Below are 13 crystals of space group Cm with their Young's modulus, volume per atom and bulk modulus. The values come from calculations with PET-OMat-S, run in UPET 0.3.1.

| crystal | Young's modulus (GPa) | volume per atom (Å³) | bulk modulus (GPa) |
|---|---|---|---|
| Mn5Fe5Si2B4 | 305.29 | 9.88 | 196 |
| ScAl4GaN6 | 247.28 | 11.39 | 177 |
| Ta2FeBiO8 | 170.48 | 13.05 | 165 |
| Co2NiRuSi8 | 108.76 | 13.60 | 155 |
| CoNi2Pt4IrSi8 | 204.00 | 14.06 | 181 |
| Pt3Ir5Si8 | 217.91 | 14.85 | 197 |
| Ta5NbW6 | 193.36 | 17.10 | 233 |
| HfTi3ZnAu | 125.95 | 17.72 | 116 |
| TaNbSb2 | 159.09 | 21.55 | 131 |
| AlGa2As3 | 97.66 | 23.72 | 62 |
| MgFeSe2 | 38.87 | 25.07 | 49 |
| Si2Ge7Sn3 | 83.49 | 26.17 | 52 |
| BiAsSe4 | 28.05 | 27.49 | 29 |

The largest value of the volume per atom is 27.49 Å³, for BiAsSe4. The smallest is 9.88 Å³, for Mn5Fe5Si2B4. The volume per atom and the Young's modulus tend to move in opposite directions. A larger volume per atom mostly goes with a lower Young's modulus. One exception is Pt3Ir5Si8. It has a larger volume per atom than Ta2FeBiO8 (14.85 Å³ against 13.05 Å³), but a higher Young's modulus (217.91 GPa against 170.48 GPa). The trend likewise fails for Ta5NbW6 and Co2NiRuSi8. With 17.10 Å³, Ta5NbW6 has a larger volume per atom than Co2NiRuSi8 at 13.60 Å³. But Ta5NbW6 has a higher Young's modulus: 193.36 GPa against 108.76 GPa. These calculations do not show whether all of these crystals can be made. Some exist only on paper.